The mean nearest-neighbour distance, electron affinity and ionisation energy of 11 films that contain titanium were obtained from PBEsol calculations run in VASP, and the results are tabulated here.

| crystal | crystal structure | film | mean nearest-neighbour distance (Å) | electron affinity (eV) | ionisation energy (eV) |
|---|---|---|---|---|---|
| KTiSe2(11-20) | R3m | 7.5 Å | 2.64 | 2.310 | 2.3 |
| RbTiPBr2(11-20) | P-6m2 | 4.2 Å | 2.55 | 2.914 | 3.5 |
| TiRuTe(110) | half-Heusler | 4.3 Å | 2.37 | 3.955 | 4.0 |
| TiRhAs(110) | – | 8 Å, As at the surface | 2.45 | 4.102 | 4.2 |
| TiSiC2(11-20) | P3m1 | 9.7 Å | 1.88 | 3.360 | 4.3 |
| Ti2CoAuGe2(100) | Pmn2_1 | 7.6 Å | 2.42 | 4.598 | 4.6 |
| Hf2Ti3O10(001) | – | 7 Å, Hf at the surface | 1.91 | 2.629 | 4.7 |
| Sr2TiSnO6(100) | I4/m | 5.6 Å | 2.01 | 2.443 | 5.5 |
| TiO2(001) | – | 7 Å, O at the surface | 1.93 | 4.713 | 6.3 |
| ZrTiO4(100) | Pmma | 3.9 Å | 1.90 | 4.266 | 7.1 |
| HfTiO4(100) | Pmn2_1 | 5.8 Å | 1.83 | 3.515 | 7.6 |

The mean nearest-neighbour distance ranged from 1.83 Å for HfTiO4(100) to 2.64 Å for KTiSe2(11-20). Where the mean nearest-neighbour distance was larger, the ionisation energy was usually lower. One counterexample was Sr2TiSnO6(100), whose mean nearest-neighbour distance of 2.01 Å was larger than that of TiSiC2(11-20), at 1.88 Å. Its ionisation energy, 5.5 eV, was nevertheless higher than the 4.3 eV found for TiSiC2(11-20).